For 9 crystals that contain tellurium, the table gives the shear modulus, mean nearest-neighbour distance and maximum zone-centre phonon frequency without LO shift calculated with MACE-MPA-0 in MACE.

| crystal | structure | shear modulus (GPa) | mean nearest-neighbour distance (Å) | max. phonon at Γ, no LO shift (cm⁻¹) |
|---|---|---|---|---|
| LaTe | rock salt | 24 | 3.243 | 133 |
| Mg5Te4Se | R3m | 13 | 2.744 | 276 |
| MnHg5Te4Se2 | Cm | 13 | 2.726 | 185 |
| Zn6Te5Se | P31m | 21 | 2.606 | 185 |
| Mg2TeS | R3m | 16 | 2.576 | 307 |
| Mg6TeSe3S2 | P3m1 | 17 | 2.559 | 359 |
| Zn4TeSe3 | P-43m | 24 | 2.528 | 186 |
| AlGaCu2Te2Se2 | C2 | 23 | 2.500 | 299 |
| Na2TeO | P31m | 9 | 2.180 | 469 |

Crystals with a larger mean nearest-neighbour distance mostly have a lower maximum zone-centre phonon frequency without LO shift. Against the tendency, Mg5Te4Se has a larger mean nearest-neighbour distance than Zn6Te5Se (2.744 Å against 2.606 Å) and still a maximum zone-centre phonon frequency without LO shift that is higher, 276 cm⁻¹ against 185 cm⁻¹. The largest mean nearest-neighbour distance in the table belongs to LaTe (3.243 Å), the smallest to Na2TeO (2.180 Å).